### Films that contain aluminium, computed minimum direct gap, ionisation energy, mean nearest-neighbour distance and surface energy

Below are 15 films that contain aluminium. For each, minimum direct gap, ionisation energy, mean nearest-neighbour distance and surface energy were calculated with PBEsol, using the unnamed plane-wave code.

\begin{tabular}{lrrrrrr}
\hline
crystal & crystal structure & film & minimum direct gap (eV) & ionisation energy (eV) & mean nearest-neighbour distance (Å) & surface energy (J/m²) \\
\hline
Al2GaInN4(100) & I-4 & 4.6 Å & 0.9 & 4.367 & 1.8073 & 2.3 \\
ScAlIn2N4(010) & Cm & 5.1 Å & 1.0 & 4.896 & 1.9546 & 1.6 \\
NaAlO2(11-20) & R-3m & 8.6 Å & 3.1 & 5.001 & 1.9645 & 1.5 \\
AlGaIn2As4(010) & Cm & 8.3 Å & 1.2 & 5.062 & 2.4877 & 0.6 \\
Ga3AlAs4(11-20) & R3m & 8.0 Å & 1.4 & 5.077 & 2.4341 & 0.7 \\
AlGa2BAs4(11-20) & P3m1 & 7.7 Å & 1.3 & 5.151 & 2.2790 & 0.5 \\
AlAuAsBr(010) & Cc & 9.1 Å & 1.8 & 5.305 & 2.4221 & 0.3 \\
AlGa2In2P5(010) & Cm & 6.0 Å & 0.8 & 5.386 & 2.3804 & 0.9 \\
Al2Ga3SbP4(11-20) & R3m & 3.9 Å & 1.9 & 5.529 & 2.3241 & 0.6 \\
Al2GaIn2P5(11-20) & R3m & 4.0 Å & 2.1 & 5.709 & 2.3368 & 0.7 \\
AlP(11-20) & wurtzite & 13.5 Å & 1.8 & 5.744 & 2.3413 & 0.9 \\
AlInO3(10-10) & P6\_3/mmc & 5.6 Å & 1.6 & 6.072 & 1.8935 & 0.9 \\
LiAlO2(001) & P4\_12\_12 & 11.0 Å & 3.9 & 6.352 & 1.7686 & 1.7 \\
TaAlO4(001) & C2/m & 18.4 Å & 3.9 & 6.908 & 1.8651 & 0.9 \\
NbAlO4(010) & Pnc2 & 11.5 Å & 3.1 & 7.261 & 1.8478 & 1.9 \\
\hline
\end{tabular}

- A higher ionisation energy mostly goes with a larger minimum direct gap.
- AlInO3(10-10) and NaAlO2(11-20) break the trend. The ionisation energy is higher for AlInO3(10-10) (6.072 eV) than for NaAlO2(11-20) (5.001 eV). The minimum direct gap is smaller for AlInO3(10-10) (1.6 eV) than for NaAlO2(11-20) (3.1 eV).
- NaAlO2(11-20) and Ga3AlAs4(11-20) almost match in ionisation energy (5.001 eV, 5.077 eV). In minimum direct gap they differ clearly (3.1 eV, 1.4 eV).